Collected here are 13 point defects in crystals that contain arsenic together with their substitution energy and distance to the site's neighbours, as calculated in the unnamed plane-wave code with PBEsol.

```
crystal       crystal structure                                                             defect  substitution energy (eV)  mean distance to neighbours (Å)
Ga3AlAs4                  P-4m2  Si-doped, +1% biaxial strain in the (001) plane, cell of 32 atoms                       1.2                            2.404
ZrPdAs                    P-62m                                         Ti-doped, cell of 27 atoms                       0.7                            2.895
BaCu2As2                 I4/mmm                                         Al-doped, cell of 25 atoms                      -0.6                            2.494
As                         R-3m                                         Te-doped, cell of 32 atoms                       0.6                            2.799
Ag3AsS4                  Pmn2_1                                         Br-doped, cell of 32 atoms                      -0.1                            2.748
Al2In3As5                   R3m                                         Mg-doped, cell of 40 atoms                       0.0                            2.556
InAs                       Pa-3                                         Zn-doped, cell of 32 atoms                       0.3                            2.486
HfMoAs4                      Cm                                         Sb-doped, cell of 36 atoms                       0.5                            2.895
GaAl3As4                  P-3m1                                         Ge-doped, cell of 32 atoms                       0.9                            2.671
SrCuAs                 P6_3/mmc                                         Pb-doped, cell of 24 atoms                       1.7                            2.757
Cu6Hg3As4S12                 R3                                          P-doped, cell of 25 atoms                       0.8                            2.297
OsAs2                      Pnnm                                         Sb-doped, cell of 24 atoms                       0.6                            2.581
GaAs                       Pa-3                                         Be-doped, cell of 64 atoms                       0.4                            2.295
```

In this table, the distance to the site's neighbours and the substitution energy show no clear relation to each other. The mean distance to the site's neighbours is 2.457 Å for the 3 crystals that contain gallium and 2.651 Å for those that do not. Although the distance to the site's neighbours of Br-doped Ag3AsS4 (2.748 Å) is close to that of Pb-doped SrCuAs (2.757 Å), their substitution energies differ clearly: -0.1 eV against 1.7 eV. Here the defects carry no charge, and the energies refer to exchanging atoms with the pure elements.